Crystals of two elements: calculated density and volume per atom

Using PBE within VASP, we calculated the density and volume per atom of 10 crystals of two elements. The results are collected in the table. Unlike the other columns, the mean atomic mass is determined by the formula alone and not by the calculations.

| crystal | density (g/cm³) | mean atomic mass (u) | volume per atom (Å³) |
|---|---|---|---|
| SiO2 (P6_3/mmc) | 1.9 | 20.0 | 17.3 |
| CaH (NiAs type) | 2.0 | 20.5 | 17.4 |
| KAs2 (P4/mmm) | 3.7 | 63.0 | 28.1 |
| Al2Cu (P6_3/mmc) | 4.4 | 39.2 | 14.8 |
| Mg3Re (P6_3/mmc) | 6.0 | 64.8 | 18.0 |
| La2Ta (R-3m) | 7.9 | 152.9 | 32.0 |
| HgH5 (P6/mmm) | 8.3 | 34.3 | 6.8 |
| YTl2 (fluorite) | 8.5 | 165.9 | 32.5 |
| RuSb3 (P4/mmm) | 8.5 | 116.6 | 22.7 |
| HfPb2 (I4/mmm) | 12.7 | 197.6 | 25.8 |

In general, the mean atomic mass is higher where the volume per atom is larger, although the relation is not strict. This tendency is not without exceptions. Although SiO2 has the larger volume per atom (17.3 Å³ against 6.8 Å³ for HgH5), its mean atomic mass of 20.0 u is lower than that of HgH5, 34.3 u. Of all entries, YTl2 shows the largest volume per atom, 32.5 Å³, whereas the volume per atom of HgH5, 6.8 Å³, is the smallest.